The following table covers 13 point defects in crystals that contain aluminium. Their distance to the site's neighbours, maximum atomic spin moment and gap between filled and empty levels are not measured values but results of PBE calculations that I carried out with the unnamed code.

| crystal | crystal structure | defect | mean distance to neighbours (Å) | max. spin moment of an atom (μB) | gap between filled and empty levels (eV) |
|---|---|---|---|---|---|
| K2Al2Sb2O7 | P-3m1 | Si-doped, cell of 26 atoms | 1.6690 | 0.087 | 1.2 |
| ZnAl2Se4 | I-4 | 10% Ge | 2.5755 | 0.131 | 0.0 |
| LaYAl2O6 | R32 | Sn-doped, cell of 40 atoms | 2.1646 | 0.135 | 0.2 |
| ScAlIn2N4 | P-42m | 25% Cd | 2.2419 | 0.166 | 0.0 |
| InAlN2 | Cm | Si-doped, cell of 36 atoms | 2.3631 | 0.198 | 0.0 |
| Al2S3 | Cc | Cl-doped, cell of 30 atoms | 2.4436 | 0.219 | 0.2 |
| Al3GaO6 | Cm | Cd-doped, cell of 40 atoms | 2.0907 | 0.231 | 0.0 |
| ZnAl6SiN8 | Pm | C-doped, cell of 32 atoms | 1.9788 | 0.311 | 0.4 |
| TaNbAl2N4O2 | P1 | 25% C | 1.9912 | 0.397 | 0.8 |
| Al2Ru | Fddd | Co-doped, cell of 24 atoms | 2.6388 | 0.533 | 0.0 |
| VCr2AlO6 | R3 | Si-doped, cell of 40 atoms | 1.8383 | 2.480 | 0.0 |
| GaAlN2 | P3m1 | 12.5% Mn, +2% biaxial strain in the (0001) plane | 1.9956 | 3.033 | 0.0 |
| Al2Ga3InN6 | Cm | 16.7% Mn | 2.0017 | 3.090 | 0.3 |

Of the crystals in the table, Al2Ga3InN6 with 16.7% Mn has the largest maximum atomic spin moment (3.090 μB) and Si-doped K2Al2Sb2O7 the smallest (0.087 μB). Sorting the crystals by maximum atomic spin moment does not bring their distances to the site's neighbours into any recognizable pattern. The mean maximum atomic spin moment is 2.118 μB for the 3 crystals that contain gallium and 0.466 μB for the others.